Table 1 lists the distance to the site's neighbours, change in volume per atom and substitution energy of 13 point defects in crystals that contain selenium. I calculated all values with PBEsol in the unnamed plane-wave code.

| crystal | crystal structure | defect | mean distance to neighbours (Å) | change in volume (%) | substitution energy (eV) |
|---|---|---|---|---|---|
| Ga2CuAsSe2 | I-4m2 | Sn-doped, cell of 54 atoms | 2.53 | 1.0 | 1.412 |
| MgSe | rock salt | S-doped, cell of 54 atoms | 2.66 | -0.5 | -0.382 |
| Nb3Se4 | P6_3/m | P-doped, cell of 42 atoms | 2.57 | -0.8 | -0.168 |
| Cu2ZnSnSe4 | I-42m | Hf-doped, cell of 40 atoms | 2.53 | -0.4 | -1.619 |
| CdHg2Se2S | Cmc2_1 | As-doped, cell of 36 atoms | 2.56 | 0.4 | 1.634 |
| Cd6Se5S | R3 | Cu-doped, cell of 24 atoms | 2.38 | -3.0 | 1.517 |
| HgSe | zinc blende | Bi-doped, cell of 32 atoms | 2.78 | 1.5 | 1.418 |
| ZnCu2SiSe4 | Pmn2_1 | In-doped, cell of 32 atoms | 2.73 | 2.5 | 1.215 |
| Sb4SeS5 | P2_1/m | P-doped, cell of 40 atoms | 2.59 | -0.9 | 1.508 |
| CdSe | wurtzite | Cr-doped, cell of 36 atoms | 2.47 | -0.9 | 1.587 |
| InHgAsSe | R3m | Ti-doped, cell of 28 atoms | 2.48 | -1.1 | 0.076 |
| InCuSe2 | I-42d | Te-doped, cell of 32 atoms | 2.85 | 0.8 | 2.446 |
| CuAg2PSe4 | I-4 | Ge-doped, cell of 40 atoms | 2.39 | 0.6 | -0.549 |

I see no systematic connection between the substitution energy and the distance to the site's neighbours in these data. The defects considered here carry no charge. Their energies are referenced to the pure elements, with which atoms are exchanged.